We report the formation energy, maximum atomic spin moment and mean nearest-neighbour distance of 8 crystals that contain bismuth. All values were obtained from PBE calculations performed with the unnamed plane-wave code.

| crystal | formation energy (eV/atom) | max. spin moment of an atom (μB) | mean nearest-neighbour distance (Å) |
|---|---|---|---|
| Zr3Mn3Bi2 (R32) | 0.0935 | 2.73 | 2.786 |
| AlFe6BiN2 (Fm-3m) | 0.0406 | 1.83 | 2.109 |
| Mn3Ni3BiP2 (P-6) | −0.2261 | 2.78 | 2.373 |
| Eu2MnCrBi4 (Imm2) | −0.3217 | 6.79 | 3.075 |
| BaMnBiAs (I4/mmm) | −0.6194 | 3.68 | 2.962 |
| NiBiSO2 (P4mm) | −0.6680 | 0.34 | 2.095 |
| La3GdPt4Bi4 (P-43m) | −1.0299 | 6.96 | 2.979 |
| TiFe2BiO6 (R3) | −1.6456 | 3.38 | 1.995 |

In general, the mean nearest-neighbour distance is larger where the maximum atomic spin moment is larger, although the relation is not strict. A counterexample is given by TiFe2BiO6 and Zr3Mn3Bi2. With a maximum atomic spin moment of 3.38 μB, TiFe2BiO6 exceeds Zr3Mn3Bi2 (2.73 μB) in this respect, but its mean nearest-neighbour distance, 1.995 Å, is smaller than the 2.786 Å found for Zr3Mn3Bi2. The maximum atomic spin moment ranges from 0.34 μB for NiBiSO2 to 6.96 μB for La3GdPt4Bi4.

The present calculations do not address whether each of these crystals can be prepared, and certain of them are purely hypothetical.